## Computed volume per atom and minimum direct gap of crystals that contain zinc

Here are 11 crystals that contain zinc with their volume per atom and minimum direct gap, calculated with HSE06 using VASP 6.6.1.

| crystal | volume per atom (Å³) | minimum direct gap (eV) |
|---|---|---|
| Zn3CdSe4 (P-4m2) | 24.52 | 2.02 |
| ZnSiO3 (R-3) | 9.00 | 6.15 |
| Sc2ZnO4 (R3m) | 12.32 | 4.66 |
| ZnTe (wurtzite) | 28.99 | 2.19 |
| MgZnTe2 (Pmc2_1) | 31.36 | 2.52 |
| ZnBeSe2 (Pmc2_1) | 19.92 | 3.44 |
| Zn4CdSe3S2 (I-4m2) | 22.86 | 2.29 |
| MgZnSe2 (I-42d) | 24.67 | 2.99 |
| ZnGeP2 (I-42d) | 20.09 | 2.09 |
| ZnBeO2 (I-42d) | 9.04 | 4.57 |
| ZnS (P4_2/mnm) | 20.94 | 3.44 |

Where the volume per atom is larger, the minimum direct gap tends to be smaller. MgZnSe2 and ZnGeP2 go the other way. The volume per atom is 24.67 Å³ for MgZnSe2 and 20.09 Å³ for ZnGeP2, so larger for MgZnSe2, but the minimum direct gap of MgZnSe2 is larger, 2.99 eV against 2.09 eV.

Averaged over the 3 crystals that contain oxygen, the minimum direct gap comes to 5.13 eV. For the rest it is 2.62 eV. Of all the crystals here, ZnSiO3 has the largest minimum direct gap (6.15 eV) and Zn3CdSe4 the smallest (2.02 eV).